Computed effective electron mass and band gap for crystals that contain indium

We calculated the effective electron mass and band gap of 13 crystals that contain indium with LAK, using VASP, and list them in the following table. Lattice parameters and atomic positions were fixed at the values from a PBEsol relaxation. The mean atomic mass is not a calculated result but follows from the chemical formula.

```json
[
  {"crystal": "In2Sb2Te3S3", "structure": "Cm", "mean atomic mass (u)": 95.2, "electron mass (mₑ)": 0.32, "band gap (eV)": 0.8},
  {"crystal": "GaIn2As3", "structure": "Cc", "mean atomic mass (u)": 87.4, "electron mass (mₑ)": 0.05, "band gap (eV)": 0.8},
  {"crystal": "Ga3In2As3P2", "structure": "Cm", "mean atomic mass (u)": 72.6, "electron mass (mₑ)": 0.09, "band gap (eV)": 1.4},
  {"crystal": "In2CuPS2", "structure": "I-4m2", "mean atomic mass (u)": 64.7, "electron mass (mₑ)": 0.13, "band gap (eV)": 0.6},
  {"crystal": "Y2InN3", "structure": "Immm", "mean atomic mass (u)": 55.8, "electron mass (mₑ)": 0.41, "band gap (eV)": 1.9},
  {"crystal": "ScInN2", "structure": "R3m", "mean atomic mass (u)": 46.9, "electron mass (mₑ)": 0.24, "band gap (eV)": 2.0},
  {"crystal": "MnInF3", "structure": "R3m", "mean atomic mass (u)": 45.4, "electron mass (mₑ)": 0.43, "band gap (eV)": 2.4},
  {"crystal": "YGa2InO6", "structure": "P-3m1", "mean atomic mass (u)": 43.9, "electron mass (mₑ)": 0.34, "band gap (eV)": 2.8},
  {"crystal": "InBN2", "structure": "P3m1", "mean atomic mass (u)": 38.4, "electron mass (mₑ)": 0.22, "band gap (eV)": 1.3},
  {"crystal": "AlInO3", "structure": "I4/mcm", "mean atomic mass (u)": 38.0, "electron mass (mₑ)": 0.26, "band gap (eV)": 1.6},
  {"crystal": "Sc2Al3In3O12", "structure": "R3", "mean atomic mass (u)": 35.4, "electron mass (mₑ)": 0.38, "band gap (eV)": 4.1},
  {"crystal": "ScAl2InN4", "structure": "P-42m", "mean atomic mass (u)": 33.7, "electron mass (mₑ)": 0.30, "band gap (eV)": 3.1},
  {"crystal": "Al2GaInO6", "structure": "R3", "mean atomic mass (u)": 33.5, "electron mass (mₑ)": 0.34, "band gap (eV)": 4.1}
]
```

MnInF3 has the largest effective electron mass (0.43 mₑ) and GaIn2As3 the smallest effective electron mass (0.05 mₑ). Across the table, a larger band gap and a larger effective electron mass generally occur together. ScAl2InN4 runs against this trend: its band gap is larger than that of Y2InN3 (3.1 eV against 1.9 eV), yet its effective electron mass is smaller (0.30 mₑ against 0.41 mₑ).